# Results for crystals that contain titanium: volume per atom and degree of spin polarisation near the Fermi level

I ran WC calculations in SIESTA for 11 crystals that contain titanium, and the table gives their volume per atom and degree of spin polarisation near the Fermi level.

| crystal | structure | volume per atom (Å³) | degree of spin polarisation (%) |
|---|---|---|---|
| Y3TiO6 | P-62m | 16.90 | 68.20 |
| TiCo | CsCl type | 12.71 | 10.31 |
| TiCrPb2O6 | P4/mmm | 11.73 | 99.98 |
| La3TiO6 | P-62m | 20.15 | 75.93 |
| TiAu | CsCl type | 16.78 | 25.52 |
| Sc3TiO6 | P-62m | 13.95 | 52.98 |
| TiNbO4 | I-4m2 | 12.18 | 44.55 |
| TiSn | P6_3mc | 23.82 | 3.34 |
| Ti2FeRuO6 | R3 | 10.18 | 97.96 |
| TiMnPb2O6 | P4/mmm | 11.72 | 93.46 |
| TiVO4 | Cmmm | 10.06 | 99.49 |

The highest degree of spin polarisation near the Fermi level in the table belongs to TiCrPb2O6 (99.98 %), the lowest to TiSn (3.34 %). Crystals with a larger volume per atom mostly have a lower degree of spin polarisation near the Fermi level. Against this trend, La3TiO6 has a degree of spin polarisation near the Fermi level of 75.93 %, which is higher than the 10.31 % of TiCo, although its volume per atom of 20.15 Å³ is larger than the 12.71 Å³ of TiCo.